Calculations with r2SCAN in the unnamed code provided the gap between filled and empty levels, distance to the site's neighbours and maximum atomic spin moment of 10 point defects in crystals that contain oxygen, which are summarized in the table below.

```
crystal  crystal structure                      defect  gap between filled and empty levels (eV)  mean distance to neighbours (Å)  max. spin moment of an atom (μB)
Al2O3                 Pbcn  Er-doped, cell of 40 atoms                                      3.46                            2.202                               2.9
LaNbO4              I4_1/a                      25% Ce                                      0.99                            2.490                               0.9
MgSiO3                 R-3  Sb-doped, cell of 40 atoms                                      0.77                            2.074                               0.1
TiO2              I4_1/amd  Ru-doped, cell of 30 atoms                                      0.65                            1.972                               1.1
HfO2                P2_1/c  Rh-doped, cell of 24 atoms                                      0.53                            2.154                               0.5
SiO2                  C2/c  Yb-doped, cell of 24 atoms                                      0.24                            2.065                               1.1
RbReO4              I4_1/a   W-doped, cell of 48 atoms                                      0.21                            1.783                               0.2
SrTiO3    cubic perovskite  Gd-doped, cell of 40 atoms                                      0.00                            2.116                               6.5
BiFeO3                 R3c  Be-doped, cell of 40 atoms                                      0.00                            2.178                               3.7
BaWO4               I4_1/a  Cs-doped, cell of 24 atoms                                      0.00                            2.954                               0.1
```

Of all entries, W-doped RbReO4 shows the smallest distance to the site's neighbours, 1.783 Å, and Cs-doped BaWO4 the largest, 2.954 Å. The distance to the site's neighbours does not follow the gap between filled and empty levels in any evident way for this set of crystals.